# Computed minimum direct gaps for a set of crystals that contain sulfur

For 13 crystals that contain sulfur I computed the minimum direct gaps with PBE in VASP. The table gives the results. Before these calculations, the structures were relaxed with PBE+D3(BJ). The mean atomic mass requires no calculation beyond the formula itself.

```
crystal         structure  mean atomic mass (u)  minimum direct gap (eV)
BiSbS3               C2/m                  85.4                    0.265
Hf4Se7S                Cm                 108.2                    0.363
ZrSnSe3S               Cm                  79.8                    0.611
WMoSe2S2            P-6m2                  83.6                    0.708
Mo2Se3S             P-3m1                  76.8                    0.868
Ga3Se2S                Cm                  66.5                    1.001
SeS                    P2                  55.5                    1.007
Ga2SeS             P6_3mc                  62.6                    1.148
Al2Cu2Bi2S3Cl8     P6_3/m                  57.6                    1.241
NbS2Cl2              C2/m                  45.6                    1.344
W4SeS7                 Pm                  86.6                    1.354
WMoS4                Pmmn                  68.0                    1.435
WSeS                P-6m2                  98.3                    1.540
```

I find no clear link between the mean atomic mass and the minimum direct gap in this set.